Band gap, surface energy and electron affinity of films with (11-20) faces that contain arsenic

The following band gap, surface energy and electron affinity values were obtained from unnamed-code calculations with PBE. The set comprised 16 films with (11-20) faces that contain arsenic.

```json
[
  {"crystal": "Ga5As2P3(11-20)", "crystal structure": "R3m", "film": "5.9 Å", "band gap (eV)": 0.4, "surface energy (J/m²)": 0.7, "electron affinity (eV)": 4.80},
  {"crystal": "GaInBAs3(11-20)", "crystal structure": "P3m1", "film": "5.9 Å", "band gap (eV)": 0.2, "surface energy (J/m²)": 0.3, "electron affinity (eV)": 4.60},
  {"crystal": "AlIn4Sb3As2(11-20)", "crystal structure": "R3m", "film": "6.8 Å", "band gap (eV)": 0.4, "surface energy (J/m²)": 0.4, "electron affinity (eV)": 4.42},
  {"crystal": "Al3SbAs2(11-20)", "crystal structure": "P3m1", "film": "10.3 Å", "band gap (eV)": 0.6, "surface energy (J/m²)": 0.6, "electron affinity (eV)": 4.41},
  {"crystal": "Al2AsP(11-20)", "crystal structure": "R3m", "film": "7.9 Å", "band gap (eV)": 1.3, "surface energy (J/m²)": 0.8, "electron affinity (eV)": 4.27},
  {"crystal": "GaInAs2(11-20)", "crystal structure": "R3m", "film": "10.6 Å", "band gap (eV)": 0.7, "surface energy (J/m²)": 0.5, "electron affinity (eV)": 4.18},
  {"crystal": "Ga4SbAsP2(11-20)", "crystal structure": "R3m", "film": "10.2 Å", "band gap (eV)": 0.7, "surface energy (J/m²)": 0.5, "electron affinity (eV)": 4.14},
  {"crystal": "GaInAsP(11-20)", "crystal structure": "R3m", "film": "10.4 Å", "band gap (eV)": 1.0, "surface energy (J/m²)": 0.6, "electron affinity (eV)": 4.08},
  {"crystal": "In4SbAs3(11-20)", "crystal structure": "P3m1", "film": "8.9 Å", "band gap (eV)": 0.9, "surface energy (J/m²)": 0.3, "electron affinity (eV)": 4.05},
  {"crystal": "Ga5AsP4(11-20)", "crystal structure": "R3m", "film": "7.9 Å", "band gap (eV)": 1.2, "surface energy (J/m²)": 0.7, "electron affinity (eV)": 4.04},
  {"crystal": "Ga2SbAs(11-20)", "crystal structure": "P3m1", "film": "8.4 Å", "band gap (eV)": 1.1, "surface energy (J/m²)": 0.4, "electron affinity (eV)": 3.84},
  {"crystal": "Ga3SbAs2(11-20)", "crystal structure": "P3m1", "film": "4.2 Å", "band gap (eV)": 1.3, "surface energy (J/m²)": 0.4, "electron affinity (eV)": 3.80},
  {"crystal": "Al2BiAs(11-20)", "crystal structure": "P3m1", "film": "10.7 Å", "band gap (eV)": 0.8, "surface energy (J/m²)": 0.3, "electron affinity (eV)": 3.79},
  {"crystal": "Al2Ga3AsP4(11-20)", "crystal structure": "R3m", "film": "3.9 Å", "band gap (eV)": 2.0, "surface energy (J/m²)": 0.6, "electron affinity (eV)": 3.72},
  {"crystal": "Al3As2P(11-20)", "crystal structure": "P3m1", "film": "4.0 Å", "band gap (eV)": 2.1, "surface energy (J/m²)": 0.6, "electron affinity (eV)": 3.71},
  {"crystal": "GaIn3As4(11-20)", "crystal structure": "R3m", "film": "4.3 Å", "band gap (eV)": 1.5, "surface energy (J/m²)": 0.4, "electron affinity (eV)": 3.64}
]
```

In most cases, the crystals with the larger electron affinity showed the smaller band gap. Against the tendency, Al2AsP(11-20) shows a larger electron affinity than Al2BiAs(11-20) (4.27 eV vs. 3.79 eV), while its band gap is larger (1.3 eV vs. 0.8 eV). The band gap ranged from 0.2 eV for GaInBAs3(11-20) to 2.1 eV for Al3As2P(11-20).